The calculations covered 10 crystals of three elements. They were done in VASP with r2SCAN+rVV10. The table records the volume per atom, band gap, elastic constant C13 and bulk modulus for each.

```
crystal	volume per atom (Å³)	band gap (eV)	C13 (GPa)	bulk modulus (GPa)
ZrGeO4 (I-4m2)	12.410	3.579	151	198.4
ZrHfO4 (I-4m2)	14.027	4.613	149	196.6
PbAs2O6 (P-31m)	12.598	2.907	74	135.5
LuHS (P4/nmm)	14.254	0.662	62	101.4
Al3As2P (I-4m2)	21.916	1.738	62	82.7
LaHS (P4/nmm)	18.006	0.326	60	84.8
Al3P2N (P3m1)	16.765	0.556	60	109.5
GaTlSe2 (I4/mcm)	25.910	0.749	20	34.8
MgH2O2 (P-3m1)	7.733	5.276	18	64.2
WMoO4 (P-6m2)	11.319	0.488	14	117.5
```

The highest bulk modulus belonged to ZrGeO4. It came to 198.4 GPa. The lowest belonged to GaTlSe2, at 34.8 GPa. A higher elastic constant C13 generally went with a higher bulk modulus. This was a tendency, not a strict rule.

The tendency failed for Al3As2P and WMoO4. Al3As2P had a higher elastic constant C13 (62 GPa against 14 GPa). But its bulk modulus of 82.7 GPa was lower than the 117.5 GPa of WMoO4. The mean bulk modulus was 142.4 GPa for the 5 crystals that contain oxygen. It was 82.6 GPa for all other crystals.